### Overview of the calculated maximum shift of a host atom, outward shift of the neighbours and defect formation energy of oxygen vacancies

The table lists the calculated maximum shift of a host atom, outward shift of the neighbours and defect formation energy of 10 oxygen vacancies. All values were obtained with SevenNet-0 in SevenNet.

| crystal | crystal structure | defect | max. shift of a host atom (Å) | mean outward shift of neighbours (Å) | defect formation energy (eV) |
|---|---|---|---|---|---|
| BaLaGaO4 | I4mm | O vacancy (next to 1 Ga), cell of 34 atoms | 0.932 | −0.9 | 4.7 |
| SiGe3O8 | Immm | O vacancy (site 2 of 3), cell of 35 atoms | 0.736 | −0.2 | 4.5 |
| GeSn3O8 | Immm | O vacancy (site 2 of 3), cell of 23 atoms | 0.704 | 0.0 | 4.1 |
| Al2O3 | C2/m | O vacancy (site 1 of 3), cell of 29 atoms | 0.317 | −0.1 | 2.3 |
| MgZn3O4 | I-42m | O vacancy, +2.4% biaxial strain in the (001) plane, cell of 31 atoms | 0.301 | −0.1 | 5.0 |
| MgHfTa2O8 | C2 | O vacancy (site 2 of 4), cell of 23 atoms | 0.261 | 0.0 | 6.2 |
| GeSnO4 | P2/c | O vacancy (next to 1 Ge and 2 Sn), cell of 23 atoms | 0.256 | 0.0 | 4.3 |
| In2O3 | R-3c | O vacancy, cell of 29 atoms | 0.212 | 0.0 | 3.6 |
| RhIrO4 | Cmmm | O vacancy (next to 2 Ir and 1 Rh), cell of 23 atoms | 0.177 | 0.1 | 2.7 |
| ScInO3 | R3m | O vacancy (site 1 of 3), cell of 34 atoms | 0.092 | 0.1 | 6.1 |

With 0.932 Å, the O vacancy in BaLaGaO4 has the largest maximum shift of a host atom of all crystals in the table, whereas the maximum shift of a host atom of the O vacancy in ScInO3 is smallest, at 0.092 Å. Where the maximum shift of a host atom is larger, the outward shift of the neighbours is mostly smaller. This trend is not followed by the O vacancy in GeSn3O8 and the O vacancy in MgZn3O4. For the O vacancy in GeSn3O8, the maximum shift of a host atom is 0.704 Å and the outward shift of the neighbours is 0.0 Å, while for the O vacancy in MgZn3O4 they are 0.301 Å and −0.1 Å. Thus the maximum shift of a host atom of the O vacancy in GeSn3O8 is larger, but its outward shift of the neighbours is larger. Neutral defects were assumed throughout. The energies correspond to atoms being exchanged with the pure elements.